Table of densities of states near the Fermi level for crystals of four elements

For 12 crystals of four elements I ran AM05 calculations in Quantum ESPRESSO 7.5. The table shows the resulting densities of states near the Fermi level. I took the crystal structures from an earlier relaxation with PBE and did not relax them again. The mean atomic mass in the table is taken from the formula and is not a calculation result.

```
crystal      structure  DOS within 0.2 eV of the Fermi level (states/eV per atom)  mean atomic mass (u)
LiZr2InNi         Cmmm                                                       0.86                 72.58
ZrTaSiC            R3m                                                       0.64                 78.07
Cd2Ni3Pd3N2       P4mm                                                       0.61                 74.82
Ti4VCN4            R3m                                                       0.46                 31.04
LiScFe2O4       P4/mmm                                                       0.43                 28.45
HfNb2VC4           R3m                                                       0.41                 57.91
TaReMo2P4         Pmm2                                                       0.38                 85.37
HfTi2CN2          P3m1                                                       0.36                 52.37
ZrHfTi2N4          R3m                                                       0.35                 52.68
ZrHfNbN3          Imm2                                                       0.32                 67.44
Ru2Pb2N3F3        Fmm2                                                       0.24                 71.56
AlIn2As2N         P3m1                                                       0.11                 70.08
```

LiZr2InNi has the highest density of states near the Fermi level in the table at 0.86 states/eV per atom, and AlIn2As2N has the lowest density of states near the Fermi level at 0.11 states/eV per atom. As far as I can tell, the mean atomic mass doesn't follow the density of states near the Fermi level here, in either direction. I get a mean density of states near the Fermi level of 0.35 states/eV per atom for the 7 crystals that contain nitrogen and 0.54 states/eV per atom for all others.